# Worked example: distance to the site's neighbours and change in volume per atom of point defects in crystals that contain hafnium

Here 8 point defects in crystals that contain hafnium are compared by their distance to the site's neighbours and change in volume per atom, each value calculated with PBEsol as implemented in VASP 6.6.1.

| crystal | crystal structure | defect | mean distance to neighbours (Å) | change in volume (%) |
|---|---|---|---|---|
| HfPtSi | half-Heusler | 25% Co | 2.491 | -3.6 |
| HfN | rock salt | 12.5% Li | 2.261 | -1.5 |
| Hf3C2N | Immm | Nb-doped, cell of 30 atoms | 2.266 | -0.7 |
| HfCdO3 | R3c | Ta-doped, cell of 30 atoms | 2.002 | -0.3 |
| HfTiSi4 | Amm2 | 5% Ga | 2.657 | 0.4 |
| HfSiO4 | I4_1/amd | 16.7% Na | 2.349 | 2.3 |
| Hf2Ta3C5 | R-3m | P-doped, cell of 30 atoms | 2.437 | 2.7 |
| HfNbC2 | P-6m2 | Si-doped, cell of 36 atoms | 2.456 | 2.8 |

Reading down the column, Si-doped HfNbC2 has the largest change in volume per atom, 2.8 %, and HfPtSi with 25% Co the smallest, -3.6 %. If the crystals are sorted by change in volume per atom, the distance to the site's neighbours column does not follow in any clear way. If only the 3 crystals that contain carbon are taken, the mean change in volume per atom is 1.6 %. Without them it is -0.5 %.